I ran vdW-DF2 calculations in SIESTA 5.4.2 for 6 crystals of space group C2 that contain oxygen, and the table below gives the density and lattice parameter a that came out of them.

```
crystal    density (g/cm³)  a (Å)
ScB3O6               2.396  6.257
LaB3O6               3.880  6.379
Si2GeSnO8            3.431  7.057
Mg3Zn5O8             4.051  8.034
Si2GeO6              3.138  8.694
Ti2GeO6              2.842  9.209
```

No crystal in the table has a density above that of Mg3Zn5O8, which is 4.051 g/cm³, or below that of ScB3O6, which is 2.396 g/cm³. As far as this table goes, the lattice parameter a shows no clear dependence on the density.